For 15 crystals that contain arsenic I calculated the density and minimum direct gap with RPBE, using SIESTA. The results are in the table below. The mean atomic mass needs no calculation and follows directly from each formula.

```
crystal              density (g/cm³)  mean atomic mass (u)  minimum direct gap (eV)
Na3Li3As2 (P3m1)                 2.2                    30                    0.601
Li3As (P6_3/mmc)                 2.3                    24                    1.596
Al4AsP3 (Cm)                     2.6                    34                    1.843
Al2AsP (R3m)                     2.9                    40                    2.045
Al2AsP (P-4m2)                   2.9                    40                    1.610
Al8As5P3 (R3m)                   3.1                    43                    1.912
Al3As2P (Imm2)                   3.1                    44                    1.775
Al2GaAs2P (P3m1)                 3.6                    51                    1.294
KAsO2 (R-3m)                     3.9                    37                    1.569
Li2BiAsF12 (P-1)                 4.0                    33                    2.143
BaLiAs (P-6m2)                   4.2                    73                    0.728
SrAs2O6 (P-31m)                  4.5                    37                    3.081
CdAs2O6 (P-31m)                  5.4                    40                    1.714
PbAs2O6 (P-31m)                  6.0                    50                    2.449
Zr4Co4Sb3As (P-43m)              7.6                    87                    1.286
```

The largest minimum direct gap in the table belongs to SrAs2O6 (3.081 eV), the smallest to Na3Li3As2 (0.601 eV). I looked for a link between minimum direct gap and density here and did not find a clear one. The 4 crystals that contain oxygen have a mean minimum direct gap of 2.203 eV. The others average 1.530 eV. With almost equal minimum direct gaps, 1.294 eV for Al2GaAs2P and 1.286 eV for Zr4Co4Sb3As, the two still differ clearly in density: 3.6 g/cm³ against 7.6 g/cm³.

Whether these crystals can all be made is outside what the calculations show, and a few of them exist only on paper.